**Densities of states near the Fermi level computed for crystals of space group Pmmm**

This table lists the densities of states near the Fermi level of 13 crystals of space group Pmmm, calculated with LDA in GPAW. All calculations start from structures previously relaxed with PBEsol. The mean atomic mass is not a calculated result. It follows directly from the chemical formula.

| crystal | mean atomic mass (u) | DOS within 0.2 eV of the Fermi level (states/eV per atom) |
|---|---|---|
| ZnAgPt2 | 141 | 0.344 |
| Ti2INF2 | 46 | 0.388 |
| Ti2BrNF2 | 38 | 0.398 |
| ZrTa2NbSi4 | 82 | 0.442 |
| ZrHfSi2 | 81 | 0.446 |
| TiNbSiGe | 60 | 0.565 |
| ZrNbSi2 | 60 | 0.575 |
| ZrNbMo2Si4 | 61 | 0.580 |
| Ti2SiGe | 49 | 0.584 |
| Fe2NiPt | 91 | 0.707 |
| Re7W | 186 | 0.824 |
| ZrNbNi2Si4 | 52 | 0.881 |
| FeCo3 | 58 | 1.285 |

These data do not suggest a clear dependence of the mean atomic mass on the density of states near the Fermi level. Values of the density of states near the Fermi level lie between 0.344 states/eV per atom, for ZnAgPt2, and 1.285 states/eV per atom, for FeCo3.